## Table of gap between filled and empty levels and maximum atomic spin moment for point defects in crystals that contain oxygen

The table lists 17 point defects in crystals that contain oxygen. For each, it gives the gap between filled and empty levels and maximum atomic spin moment. The values were calculated with PBEsol+U in SIESTA. Before these calculations, the structures were relaxed with r2SCAN.

```
crystal	crystal structure	defect	gap between filled and empty levels (eV)	max. spin moment of an atom (μB)
BiVO4	I4_1/a	Hf-doped, cell of 24 atoms	1.0	0.9
Mg6NiO8	Fm-3m	Li interstitial, cell of 61 atoms	1.0	1.0
Ga2O3	C2/m	Fe-doped, cell of 40 atoms	2.2	4.2
HfVO4	Pmn2_1	V-on-Hf antisite, cell of 24 atoms	0.7	1.7
SnO2	P4_2/mnm	Cr-doped, cell of 24 atoms	0.6	2.2
YV2InO8	I-4	V vacancy (site 1 of 2), cell of 23 atoms	0.0	1.0
Mg2V2O7	P-1	7.14% As	1.2	0.9
CrPO4	Cmcm	25% Sn	0.0	2.9
LiVPO5	Pnma	Zn-doped, cell of 32 atoms	0.0	1.4
Li6BrClO2	P4/mmm	Ni-doped, cell of 30 atoms	2.0	0.9
SrCaTi2O6	I-42m	Ti vacancy, cell of 39 atoms	0.0	0.4
WO3	ReO3 type	H interstitial, cell of 33 atoms	0.0	0.8
ZnAlInO4	Imma	Ni-doped, cell of 28 atoms	0.5	1.0
NiCO3	R-3c	C interstitial, cell of 41 atoms	0.8	1.8
MnH4Cl2O2	C2/m	Se-doped, cell of 36 atoms	0.0	4.7
TiO2	Pbcn	12.5% Ga	0.0	0.2
Ba2LaTaO6	R-3	Zr-doped, cell of 40 atoms	0.0	0.1
```

The largest maximum atomic spin moment belonged to Se-doped MnH4Cl2O2. It came to 4.7 μB. The smallest belonged to Zr-doped Ba2LaTaO6, at 0.1 μB. Knowing the gap between filled and empty levels did not help to predict the maximum atomic spin moment here. The two were not clearly related.